## Calculated density of states near the Fermi level and maximum atomic spin moment of crystals of space group P2/m

For 9 crystals of space group P2/m, the density of states near the Fermi level and maximum atomic spin moment are given in the following table. The values were obtained from calculations with LDA in SIESTA. The crystal structures used here had been relaxed beforehand with a different method, rev-vdW-DF2. The mean atomic mass is not calculated in the same way as the other columns. It is obtained from the formula alone.

```
crystal    mean atomic mass (u)  DOS within 0.2 eV of the Fermi level (states/eV per atom)  max. spin moment of an atom (μB)
CrPtTe4                     126                                                       0.40                               2.8
TaFeTe4                     125                                                       0.69                               1.2
TaCrTe4                     124                                                       0.43                               2.7
NbFeTe4                     110                                                       0.69                               1.2
ReSnSe4                     103                                                       0.84                               0.0
CrPtSe4                      94                                                       0.44                               2.7
CrAsSe4                      74                                                       0.50                               2.2
CrPtS4                       63                                                       0.43                               2.4
NbFeSe2O2                    56                                                       0.63                               2.9
```

Of all crystals in the table, NbFeSe2O2 has the largest maximum atomic spin moment, 2.9 μB, while ReSnSe4 has the smallest maximum atomic spin moment, 0.0 μB. As a rule, crystals with a higher density of states near the Fermi level are seen to have a smaller maximum atomic spin moment, although there are exceptions. Not all crystals follow the trend, as NbFeSe2O2 and CrPtS4 show. The density of states near the Fermi level is higher for NbFeSe2O2 (0.63 states/eV per atom versus 0.43 states/eV per atom), but the maximum atomic spin moment of NbFeSe2O2, 2.9 μB, is larger than that of CrPtS4, 2.4 μB. For the 5 crystals that contain chromium, the maximum atomic spin moment averages 2.6 μB. The remaining crystals average 1.3 μB. The series CrPtS4 2.4 μB, CrPtSe4 2.7 μB, CrPtTe4 2.8 μB shows what happens when one element is moved down its group of the periodic table: the maximum atomic spin moment increases at every step.